# Calculated estimated Vickers hardness and bulk modulus for crystals that contain phosphorus

For 19 crystals that contain phosphorus, the estimated Vickers hardness and bulk modulus were calculated with r2SCAN. The calculations were done in the unnamed plane-wave code. The table shows the results.

| crystal | estimated Vickers hardness (GPa) | bulk modulus (GPa) |
|---|---|---|
| Ga6Sb3As2P (P3m1) | 6 | 61 |
| In6SbAsP4 (C222) | 5 | 61 |
| In2AsP (P-4m2) | 5 | 63 |
| GaIn2As2P (P3m1) | 5 | 64 |
| Al6Sb3As2P (P3m1) | 6 | 65 |
| AlGaSbP (P222_1) | 6 | 68 |
| GaIn2P3 (P3m1) | 6 | 73 |
| Ga2In2AsP3 (Cmm2) | 6 | 73 |
| Al5Ga3As4P4 (Cm) | 7 | 74 |
| Ga6SbAs2P3 (C2) | 7 | 75 |
| AlGaIn2P4 (Cm) | 6 | 78 |
| AlGaInP3 (P6_3mc) | 7 | 80 |
| Ga3InP4 (P3m1) | 7 | 81 |
| Al5InP6 (P31m) | 7 | 86 |
| Al5AsP4 (I-4) | 8 | 88 |
| GaAlP2 (P3m1) | 8 | 89 |
| GaBP2 (P3m1) | 13 | 113 |
| Al5GaP3N3 (P3m1) | 10 | 122 |
| Ga4PN3 (P-43m) | 13 | 153 |

- Most crystals with a higher estimated Vickers hardness also show a higher bulk modulus. This does not have to hold for every pair.
- One exception can be seen when Ga6Sb3As2P is compared with GaIn2As2P. Ga6Sb3As2P has the higher estimated Vickers hardness, 6 GPa against 5 GPa. But its bulk modulus is lower, 61 GPa against 64 GPa.
- I split the table into two groups. The 9 crystals that contain arsenic have a mean bulk modulus of 69 GPa. For the rest, the mean is 94 GPa.